### Calculated gap between filled and empty levels and maximum atomic spin moment for vanadium-doped crystals

So what we're looking at is gap between filled and empty levels and maximum atomic spin moment for 6 vanadium-doped crystals, all calculated with r2SCAN in VASP. Just so it's clear, the relaxation of the structures was done earlier, with PBE.

| crystal | crystal structure | defect | gap between filled and empty levels (eV) | max. spin moment of an atom (μB) |
|---|---|---|---|---|
| Cu2ZnSnSe4 | I-42m | V-doped, cell of 32 atoms | 0.00 | 1.60 |
| Ti2Pt2SiGe | R3m | V-doped, −0.8% biaxial strain in the (0001) plane, cell of 24 atoms | 0.00 | 1.49 |
| Sn2Se3S | – | V-doped, sheet, cell of 36 atoms | 0.00 | 1.24 |
| HfGeO4 | I4_1/a | V-doped, cell of 24 atoms | 0.97 | 1.07 |
| Si2GeN4 | I-42d | V-doped, cell of 28 atoms | 0.54 | 0.98 |
| Li6Hf2O7 | C2/c | V-doped, cell of 30 atoms | 0.83 | 0.97 |

For maximum atomic spin moment, the two ends are V-doped Cu2ZnSnSe4 at 1.60 μB and V-doped Li6Hf2O7 at 0.97 μB. A crystal with a larger maximum atomic spin moment here usually has a smaller gap between filled and empty levels, though it isn't a strict rule. Against the trend, V-doped HfGeO4 has a larger maximum atomic spin moment than V-doped Si2GeN4, 1.07 μB against 0.98 μB, and a gap between filled and empty levels that is larger, 0.97 eV against 0.54 eV.